## Crystals that contain lanthanum: band gap and formation energy

The data set covers 13 crystals that contain lanthanum. For each of them the table gives the band gap and formation energy, calculated with r2SCAN in VASP 6.6.1.

```
crystal              band gap (eV)  formation energy (eV/atom)
La2GaBiBr3 (P4/mmm)          0.000                     -1.2095
La2Al4Cu3Ag3 (Amm2)          0.000                     -0.3622
La2C3 (I-43d)                0.000                     -0.3856
La2HfTe2N2 (P-6m2)           0.000                     -1.2094
LaAlSi2 (P-3m1)              0.000                     -0.5670
LaZn2 (P6/mmm)               0.000                     -0.3749
La3Si2 (P4/mbm)              0.000                     -0.7132
NaLaHfPbO6 (F-43m)           3.320                     -2.5748
LaAu (Cmcm)                  0.000                     -0.9233
LaNi4Pd (Cmmm)               0.000                     -0.3414
La2Ni2Sn (P4/mbm)            0.000                     -0.5301
LaMnSbO (P4/nmm)             0.715                     -2.0625
La3In4BiO12 (Pm)             3.455                     -2.5249
```

The formation energy ranges from -2.5748 eV/atom for NaLaHfPbO6 up to -0.3414 eV/atom for LaNi4Pd. The band gap and the formation energy tend to run against each other: where the band gap is larger, the formation energy is mostly lower. La3In4BiO12 has a larger band gap than NaLaHfPbO6 (3.455 eV against 3.320 eV), yet its formation energy is higher (-2.5249 eV/atom against -2.5748 eV/atom). The mean formation energy comes to -2.3874 eV/atom over the 3 crystals that contain oxygen, and to -0.6617 eV/atom over all others.